### Net spin moment per atom and density of states near the Fermi level across crystals of three elements

We look at 18 crystals of three elements. Their net spin moment per atom and density of states near the Fermi level were calculated with PBE. The code was CP2K. The crystal structures were relaxed beforehand with PBEsol.

```
crystal       structure  net moment per atom (μB)  DOS within 0.2 eV of the Fermi level (states/eV per atom)
MnAlIn             Fmmm                      0.61                                                       0.58
FeBO3              R-3c                      0.99                                                       0.22
Nb4CrN5           P-6m2                      0.00                                                       0.29
AlCoRu             Cmcm                      0.68                                                       0.80
MnFePd6           Fm-3m                      0.57                                                       1.66
Li3VTe4           Pm-3m                      0.53                                                       0.91
AlGaNi6          P4/mmm                      0.20                                                       0.78
Fe3Mo3Sn2          Amm2                      0.90                                                       0.59
CrNiSe2           P-3m1                      0.54                                                       0.53
MgMnBi     half-Heusler                      1.30                                                       0.67
NbVSe4             Cmmm                      0.00                                                       0.75
Ru4SiGe           P-6m2                      0.25                                                       1.23
Hf2TiS6            Immm                      0.00                                                       0.43
V4Co4N             Imm2                      0.00                                                       1.26
LaTiO3             P3m1                      0.00                                                       0.87
Co3Ru2W            P3m1                      0.60                                                       1.11
Ga2FeSe4          P-42m                      0.57                                                       0.16
FeRu2Sn         Heusler                      1.03                                                       0.53
```

In this table, density of states near the Fermi level and net spin moment per atom show no clear relation. Split the table in two. The 5 crystals that contain iron have a mean net spin moment per atom of 0.81 μB. The rest have a mean of 0.36 μB.